# Crystals with the zinc-blende structure: band gaps

None of the values in this table are measured. The band gaps of these 10 crystals with the zinc-blende structure come from LDA calculations carried out in FLEUR. The structures used here had already been relaxed with another method, PBE. The mean atomic mass follows from the formula of each crystal and was not calculated.

| crystal | band gap (eV) | mean atomic mass (u) |
|---|---|---|
| SiC | 1.322 | 20.0 |
| ZnTe | 0.840 | 96.5 |
| CdS | 0.747 | 72.2 |
| PbTe | 0.502 | 167.4 |
| RuSi | 0.266 | 64.6 |
| InP | 0.230 | 72.9 |
| CdO | 0.000 | 64.2 |
| TiAs | 0.000 | 61.4 |
| GeSn | 0.000 | 95.7 |
| GePb | 0.000 | 139.9 |

In this table there is no clear relation between band gap and mean atomic mass. Band gaps calculated with LDA are usually smaller than measured ones.